Calculated density and volume per atom for crystals of space group P-3m1 that contain bromine

Here we have 8 crystals of space group P-3m1 that contain bromine, and the table gives their density and volume per atom as we calculate them with PBE+D3(BJ) in VASP. We work out the mean atomic mass from the formula, so it isn't a result of the calculations.

```
crystal  density (g/cm³)  mean atomic mass (u)  volume per atom (Å³)
K3BrCl2             2.65                 44.68                28.022
MgB2Br8             3.42                 62.29                30.262
GaSbBr              5.71                 90.46                26.286
CdBr2               5.17                 90.74                29.157
TaBrN               8.78                 91.62                17.319
TaPBr               8.52                 97.28                18.959
TaAsBr              9.19                111.93                20.228
WAsBr               9.55                112.89                19.629
```

The table shows a clear tendency. Crystals whose volume per atom is larger mostly have a density that is lower. One exception shows up with TaAsBr and TaPBr: TaAsBr has the larger volume per atom (20.228 Å³ against 18.959 Å³), and still its density is higher, 9.19 g/cm³ against 8.52 g/cm³. Why is TaAsBr denser than TaPBr when its volume per atom is larger? It comes down to mass. The mean atomic mass of TaAsBr is 111.93 u, while that of TaPBr is 97.28 u, and density is mass over volume per atom. Averaging the volume per atom over the 3 crystals that contain tantalum gives 18.835 Å³. Over the remaining crystals it gives 26.671 Å³. MgB2Br8 has the largest volume per atom in the table, 30.262 Å³, and TaBrN has the smallest, 17.319 Å³.